### Crystals of space group R-3m: maximum zone-centre phonon frequency without LO shift and elastic constant C44

Data: maximum zone-centre phonon frequency without LO shift and elastic constant C44 of 10 crystals of space group R-3m, each value calculated in the unnamed plane-wave code with LDA.

\begin{tabular}{lrr}
\hline
crystal & max. phonon at Γ, no LO shift (cm⁻¹) & C44 (GPa) \\
\hline
Sc4C3 & 619.24 & 54 \\
LaCo2Ge & 288.36 & 23 \\
Y2ScInN4 & 593.69 & 100 \\
Zr5Si2C3 & 619.81 & 141 \\
YTaC2 & 688.49 & 180 \\
MgSc4Al2Cd & 288.78 & 40 \\
Cu4Pt & 268.21 & 59 \\
Tl4C3 & 453.84 & 27 \\
Y2ScAlN4 & 651.02 & 128 \\
Y2ScGaN4 & 615.67 & 91 \\
\hline
\end{tabular}

The maximum zone-centre phonon frequency without LO shift and the elastic constant C44 tend to rise together. Compare Tl4C3 with Cu4Pt: the maximum zone-centre phonon frequency without LO shift is 453.84 cm⁻¹ and 268.21 cm⁻¹, so Tl4C3 has the higher maximum zone-centre phonon frequency without LO shift. The elastic constant C44 of Tl4C3 (27 GPa) is nevertheless lower than that of Cu4Pt (59 GPa). For the 4 crystals that contain yttrium, the maximum zone-centre phonon frequency without LO shift averages 637.22 cm⁻¹, compared with 423.04 cm⁻¹ for all others. With maximum zone-centre phonon frequency without LO shift values of 619.24 cm⁻¹ and 619.81 cm⁻¹, Sc4C3 and Zr5Si2C3 are nearly alike in this respect, yet their elastic constant C44 is 54 GPa and 141 GPa, respectively. These results do not establish that each crystal can be made. Some of the structures exist only on paper.